Change in volume per atom and distance to the site's neighbours in point defects in crystals that contain tin

For 7 point defects in crystals that contain tin, we calculated the change in volume per atom and distance to the site's neighbours with PET-OMat-S+D3(BJ), using UPET 0.3.1. The results are collected in the table that follows.

```
crystal,crystal structure,defect,change in volume (%),mean distance to neighbours (Å)
SiGeSnN4,Pm,12.5% C,2.6,1.9040
ZnSnN2,R3m,"Sb-doped, cell of 28 atoms",0.5,2.0563
Cu2SnS3,Cc,16.7% P,-0.2,2.3603
HfSnS4,P-3m1,11.1% Sb,0.7,2.6227
PtSnSe2S2,P3m1,16.7% Bi,2.9,2.7799
SnS2,P6_3mc,25% As,3.3,2.8195
Sn2SeS3,P3m1,16.7% I,5.7,3.0892
```

No crystal here exceeds Sn2SeS3 with 16.7% I in change in volume per atom, which reaches 5.7 %, and none falls below Cu2SnS3 with 16.7% P, at -0.2 %. There is a general tendency in the table for a larger distance to the site's neighbours to go along with a larger change in volume per atom. One exception is Cu2SnS3 with 16.7% P. Its distance to the site's neighbours of 2.3603 Å is larger than the 1.9040 Å of SiGeSnN4 with 12.5% C, but its change in volume per atom, at -0.2 %, is smaller than that of SiGeSnN4 with 12.5% C, at 2.6 %.